### Table of shear modulus, Poisson's ratio, Debye temperature and mean nearest-neighbour distance, crystals that contain arsenic

Calculations with PBEsol in VASP gave the shear modulus, Poisson's ratio, Debye temperature and mean nearest-neighbour distance shown here. The set covers 11 crystals that contain arsenic.

```
crystal          structure  shear modulus (GPa)  Poisson's ratio  elastic Debye temperature (K)  mean nearest-neighbour distance (Å)
MnPtAs        half-Heusler                   18             0.44                            174                               2.5650
ZnCdSn2As4             I-4                   28             0.29                            247                               2.5243
PdPt3As8               R-3                   84             0.26                            367                               2.4514
In5As3P2               R3m                   28             0.29                            257                               2.5875
AlGa2InAsP3             Pm                   42             0.27                            373                               2.3915
Mg6Sb3As              R-3m                   24             0.27                            286                               2.7319
RuAsP               Pmn2_1                  129             0.22                            551                               2.3389
Al2In2SbAsP2            Pm                   32             0.29                            302                               2.4640
AlCdAsSe               R3m                   26             0.31                            264                               2.4807
Ga3As2P               Imm2                   46             0.24                            362                               2.3877
Ga5SbAs4                Cm                   40             0.24                            313                               2.4668
```

In most cases, where the mean nearest-neighbour distance is larger, the shear modulus is lower. Not all pairs follow the trend. In5As3P2 has a larger mean nearest-neighbour distance than AlCdAsSe (2.5875 Å vs. 2.4807 Å). Its shear modulus is higher, though: 28 GPa vs. 26 GPa. The mean nearest-neighbour distance is largest for Mg6Sb3As and smallest for RuAsP. The two values are 2.7319 Å and 2.3389 Å. Mean nearest-neighbour distance: 2.4514 Å for PdPt3As8, 2.4640 Å for Al2In2SbAsP2. Shear modulus: 84 GPa and 32 GPa. Close in the first, clearly apart in the second.